Point defects in crystals that contain tin: change in volume per atom and distance to the site's neighbours

For 16 point defects in crystals that contain tin, change in volume per atom and distance to the site's neighbours were computed. The method was r2SCAN, and the program was GPAW. The table shows the results.

```
crystal     crystal structure                      defect  change in volume (%)  mean distance to neighbours (Å)
SnC7                    P-43m  Al-doped, cell of 32 atoms                 −3.23                            1.822
Si7SnC8                    Pm                     12.5% N                 −1.07                            1.919
Ba2ZrSnO6              P4/mmm                     16.7% N                  1.92                            2.113
SnC               zinc blende                       25% N                  1.13                            2.200
Si5Sn3                     Pm                       10% B                 −5.35                            2.241
SiGe2Sn3N8                 Pm                     12.5% S                 12.20                            2.359
Si4GeSn3                P-43m  As-doped, cell of 32 atoms                  0.53                            2.504
Si3Ge4Sn                 Pmm2                    12.5% As                  0.42                            2.558
Si2Ge3Sn               Pmn2_1                    8.33% Sb                  2.49                            2.617
Ge3Sn                   P-6m2                    12.5% Bi                  1.29                            2.780
SiGe2Sn                    Pm                    16.7% Sb                  4.57                            2.796
CdSn2As2                 R-3m                      25% Mg                 −0.46                            2.866
SnPb3S4                P4/mmm                      25% Bi                  6.87                            3.081
Li2Sn5                 P4/mbm                      10% Bi                  2.12                            3.150
Sn4Te2SeS5                 Cm                       25% I                  0.54                            3.196
BaSn5                  P6/mmm                      25% Sr                 −1.14                            3.702
```

The change in volume per atom is largest for SiGe2Sn3N8 with 12.5% S (12.20 %) and smallest for Si5Sn3 with 10% B (−5.35 %). No clear link between the distance to the site's neighbours and the change in volume per atom appears here.